For 9 crystals that contain zirconium, the formation energy and density were calculated in the unnamed plane-wave code at the PBE level and are listed in the table.

| crystal | structure | formation energy (eV/atom) | density (g/cm³) |
|---|---|---|---|
| ZrW2N3 | P3m1 | -0.36 | 10.7 |
| Zr2Cd | I4/mmm | -0.12 | 7.3 |
| Zr2HfSe6 | P-3m1 | -0.99 | 6.5 |
| ZrHfTi2Si4 | Pmmm | -0.49 | 6.1 |
| Sr2ZrSnO6 | P4/mcc | -2.74 | 5.7 |
| Sr2ZrSnO6 | Fm-3m | -2.72 | 5.6 |
| BaSrZrTiO6 | F-43m | -3.19 | 5.6 |
| Zr3TiO8 | Pmm2 | -3.24 | 5.5 |
| ZrTiS4 | P-4m2 | -1.13 | 3.8 |

The density mostly follows the formation energy. A crystal whose formation energy is higher usually also has a higher density. ZrTiS4 and BaSrZrTiO6 break the pattern. ZrTiS4 has the higher formation energy, -1.13 eV/atom to -3.19 eV/atom, but its density is lower, 3.8 g/cm³ to 5.6 g/cm³. Averaged over the 4 crystals that contain titanium, the density is 5.2 g/cm³. For the rest it is 7.2 g/cm³.